## Volume per atom, effective electron mass and effective hole mass of crystals of space group Amm2

The volume per atom, effective electron mass and effective hole mass of 11 crystals of space group Amm2 are given below. Each value is a calculated result. The calculations used PBEsol in VASP.

```
crystal     volume per atom (Å³)  electron mass (mₑ)  hole mass (mₑ)
Si5Ge3                    20.963                 0.3             0.2
BaNa3Sr2P3                25.758                 0.4             0.3
Tl2ICl                    33.916                 0.3             0.3
Hf2SnPbO6                 13.773                 0.4             0.5
SrHf2PbO6                 13.697                 0.7             0.6
CaHf2SnO6                 13.358                 0.8             0.7
SrTi3Pb2O9                12.159                 0.7             0.7
ZrGe2SnO6                 13.506                 0.4             1.2
Hf3SnO8                   10.982                 0.5             1.5
Ca2ZrGeO6                 12.742                 0.4             1.7
Mg2CrWO8                  12.669                 3.2             2.5
```

The volume per atom mostly falls as the effective hole mass grows. A few crystals may break this pattern. An exception: Ca2ZrGeO6 has an effective hole mass of 1.7 mₑ, above the 0.7 mₑ of SrTi3Pb2O9. Its volume per atom, 12.742 Å³, is larger than the 12.159 Å³ of SrTi3Pb2O9. Tl2ICl has the largest volume per atom in the table, at 33.916 Å³. Hf3SnO8 has the smallest, at 10.982 Å³.